Comparing crystals that contain nitrogen by effective electron mass and minimum direct gap

The table brings together 12 crystals that contain nitrogen and their effective electron mass and minimum direct gap, every figure the result of a calculation with SCAN, run in VASP 6.6.1. Each structure had first been relaxed with PBEsol, a separate method from that used for the calculations themselves.

```
crystal    structure  electron mass (mₑ)  minimum direct gap (eV)
YSc3In3N7        R3m               0.535                    1.703
YSc3Ga3N7        R3m               0.427                    1.500
Sc3InN4       I4/mmm               0.336                    1.092
Y2ScGaN4         R3m               0.330                    1.787
B7As2P3N2       Imm2               0.317                    0.328
Sc2GaBN4        P3m1               0.310                    2.796
Al6PN5            Cm               0.280                    1.128
Y4GaN5           R3m               0.234                    1.660
Al2GaInN4      P-42m               0.220                    2.338
Y2GaBN4         P3m1               0.214                    1.422
YInN2           R-3m               0.204                    2.396
ScInN2        P4/mmm               0.136                    1.376
```

There is no obvious pattern linking the effective electron mass to the minimum direct gap in this set. The effective electron mass spans the range from 0.136 mₑ for ScInN2 to 0.535 mₑ for YSc3In3N7.